Set: 10 films that contain cobalt. Quantities: mean nearest-neighbour distance, work function, surface energy and maximum atomic spin moment. Source: PBEsol calculations in the unnamed code.

```
crystal         crystal structure    film  mean nearest-neighbour distance (Å)  work function (eV)  surface energy (J/m²)  max. spin moment of an atom (μB)
FeCo2(001)                   Cmcm   4.1 Å                                2.336                5.08                  2.450                              2.69
Fe3CoNiPd(010)               Amm2   7.3 Å                                2.441                4.68                  2.524                              2.94
MnCoP(010)                   Pnma   5.1 Å                                2.210                4.67                  2.530                              2.95
CoRh(10-11)                  R-3m   4.5 Å                                2.429                4.97                  2.534                              1.86
Fe5CoNi2(010)                Cmm2   7.7 Å                                2.391                4.93                  2.670                              2.86
Fe2Co(010)                   Fmmm   4.0 Å                                2.357                4.90                  2.688                              2.64
FeCo3(11-20)                P-6m2   6.1 Å                                2.372                4.46                  2.771                              2.85
FeCo5(11-20)                P-6m2   4.9 Å                                2.351                4.49                  2.864                              2.84
CoNiRu(010)                P2_1/m   3.8 Å                                2.360                4.56                  2.950                              1.47
Mn2Fe2Co(100)                C2/m  11.5 Å                                2.376                4.16                  3.260                              2.77
```

The work function spans from 4.16 eV for Mn2Fe2Co(100) to 5.08 eV for FeCo2(001). A higher surface energy usually goes with a smaller work function in this table. Not all pairs follow the trend. CoRh(10-11) has a higher surface energy than Fe3CoNiPd(010) (2.534 J/m² vs. 2.524 J/m²). Its work function is larger, though: 4.97 eV vs. 4.68 eV. One more exception concerns Fe5CoNi2(010) and MnCoP(010). The surface energy is 2.670 J/m² for Fe5CoNi2(010) and 2.530 J/m² for MnCoP(010), so it is higher for Fe5CoNi2(010). The work function is 4.93 eV for Fe5CoNi2(010) and 4.67 eV for MnCoP(010). So Fe5CoNi2(010) has the larger work function here as well.